Below are 9 films that contain gold. For each, the density of states near the Fermi level and work function are given. The values come from LDA calculations in GPAW. The crystal structures were relaxed beforehand with a different method, PBEsol.

| crystal | crystal structure | film | DOS within 0.2 eV of the Fermi level (states/eV per atom) | work function (eV) |
|---|---|---|---|---|
| MnAu4(110) | I4/m | 4.6 Å | 0.32 | 5.03 |
| Zn2Ga4Au3(111) | – | 10 Å, Zn at the surface | 0.37 | 4.45 |
| AlGaInAu2(0001) | – | 13 Å, Al at the surface | 0.37 | 4.32 |
| AuSn(110) | – | 15 Å, Sn at the surface | 0.43 | 4.53 |
| Ga4In2Au3(111) | – | 10 Å, In at the surface | 0.44 | 4.26 |
| Li2InAu(100) | – | 7 Å, Li at the surface | 0.48 | 3.43 |
| GaInAu2Sn(0001) | – | 13 Å, Sn at the surface | 0.55 | 4.37 |
| La2Al3Au3(0001) | – | 9 Å, Au at the surface | 0.65 | 3.85 |
| VAu4(110) | I4/m | 13.6 Å | 1.02 | 5.11 |

The highest density of states near the Fermi level belongs to VAu4(110), at 1.02 states/eV per atom. The lowest density of states near the Fermi level belongs to MnAu4(110), at 0.32 states/eV per atom. The density of states near the Fermi level does not predict the work function here. No clear tendency is visible.